### Calculated net spin moments per atom of crystals that contain cobalt

This table holds calculated net spin moments per atom for 10 crystals that contain cobalt. The calculations were done in VASP at the vdW-DF-cx level. The calculations used structures that had first been relaxed with r2SCAN. One column, the mean atomic mass, comes from the formula rather than from the calculations. Whether each of these crystals can be made is not something these calculations answer. Some of them exist only on paper.

| crystal | structure | mean atomic mass (u) | net moment per atom (μB) |
|---|---|---|---|
| Al2InFe3Co6 | Immm | 57.49 | 1.25 |
| AlFeCo2 | Heusler | 50.17 | 1.24 |
| CoNi3 | Cu3Au type | 58.75 | 0.89 |
| Co2Ni5Pt | I4/mmm | 75.80 | 0.89 |
| CoNiPt2 | P4/mmm | 126.95 | 0.86 |
| CoPt3 | Cu3Au type | 161.04 | 0.71 |
| TiCoCu2Se4 | I-42m | 68.72 | 0.38 |
| HfCoCu2Se4 | I-42m | 85.05 | 0.37 |
| CoCu2PbSe4 | I-42m | 88.64 | 0.29 |
| Co2Cu2AgAuSn2 | Pmmm | 98.40 | 0.08 |

As a rule, the net spin moment per atom is smaller where the mean atomic mass is higher, though the rule is not strict. The tendency does not hold for CoNiPt2 and HfCoCu2Se4. With 126.95 u against 85.05 u, CoNiPt2 has the higher mean atomic mass, but with 0.86 μB against 0.37 μB, its net spin moment per atom is larger.

The mean net spin moment per atom is 0.28 μB for the 4 crystals that contain copper and 0.97 μB for all others. The largest net spin moment per atom in the table belongs to Al2InFe3Co6, at 1.25 μB. The smallest belongs to Co2Cu2AgAuSn2, at 0.08 μB.